# Survey of band gaps across crystals that contain oxygen

The band gaps tabulated here were calculated for 19 crystals that contain oxygen. The calculations used PW91 and were run in GPAW. Note on method: the structures were relaxed with PBE ahead of, and independently of, the calculations reported here. Unlike the other columns, the mean atomic mass is taken from the formula rather than from the calculations.

```
crystal      structure  band gap (eV)  mean atomic mass (u)
MgO          rock salt           4.51                    20
Si2GeO6             C2           4.55                    25
AlGaO3             R-3           3.77                    29
LiNbO3             R3c           3.50                    30
AlGa3O6             R3           3.02                    33
MgCu2O3           Pmmn           0.00                    33
Al2GaInO6           R3           2.98                    33
ZrTiO4          P2_1/c           2.05                    34
Al3BiAs2O12         C2           1.88                    35
SnSiO4            R-3m           1.67                    35
Li2TaNbO6         P4/m           2.03                    38
Li2TaNbO6           C2           3.81                    38
Ga3InO6             Cm           1.64                    42
NiSbO3            P4mm           0.00                    46
GeSn3O8           Pmmm           0.45                    46
GeSnO3            Amm2           1.02                    48
Ca2GaAuO4       P4/mmm           0.00                    51
RuBiO3             R3c           0.00                    72
LaPb2BiO6       P4/mmm           0.00                    86
```

Crystals with a higher mean atomic mass tend, on the whole, to have a smaller band gap. An exception is Li2TaNbO6 (P4/m) compared with MgCu2O3: although the mean atomic mass of Li2TaNbO6 (P4/m) is higher (38 u against 33 u), its band gap is larger (2.03 eV against 0.00 eV). In the same way, although the mean atomic mass of Li2TaNbO6 (C2) (38 u) is higher than that of Al2GaInO6 (33 u), the band gap of Li2TaNbO6 (C2) (3.81 eV) is larger than that of Al2GaInO6 (2.98 eV). Splitting the table, the 3 entries that contain bismuth average 0.63 eV in band gap, compared with 2.19 eV for the others.